## Table of static permittivity, effective electron mass and shear modulus: crystals that contain sulfur

For this table we calculated the static permittivity, effective electron mass and shear modulus of 20 crystals that contain sulfur, using PBE as implemented in the unnamed plane-wave code.

```
crystal        structure  static relative permittivity  electron mass (mₑ)  shear modulus (GPa)
Zn3CdSeS3             Cm                          9.83                0.14                   26
Mg3Zn3TeSe3S2       P31m                          9.24                0.14                   20
Mg2Zn4Se5S          P3m1                          9.40                0.14                   22
Mg2Zn3CdSe3S3       P31m                          9.45                0.16                   21
Mg2ZnCdS4             Pm                          8.15                0.22                   21
Mg3TeS2             P3m1                          7.56                0.24                   17
Mg6Te2SeS3          P31m                          7.80                0.24                   16
Sc2HgS4            P-42m                         13.47                0.28                   10
ZnBe3Te2SeS           Cm                          9.34                0.29                   40
ZnBe3TeSe2S           Cm                          9.00                0.30                   42
Mg2Al3InS8          R-3m                         11.42                0.35                   33
Li2CdSiS4            I-4                          7.94                0.36                   18
Mg2AlIn3S8          R-3m                         12.40                0.39                   27
Na3PSe2S2           Fmm2                         11.53                0.65                   11
ZrAsPS6               Pm                         11.07                0.75                    9
Na3SbSe2S2          Fmm2                         16.32                0.76                    8
Zr2AsP3S12            Pm                         10.21                0.85                   11
K3PSe2S2            Fmm2                          8.00                0.91                    7
NbCu3SeS3            R3m                          6.91                1.23                   25
Mg2ZrTiS6             R3                         35.88                1.39                   32
```

The static permittivity does not follow the effective electron mass in any obvious pattern within this set. Among the crystals in the table, Mg2ZrTiS6 has the highest static permittivity at 35.88, and NbCu3SeS3 has the lowest at 6.91.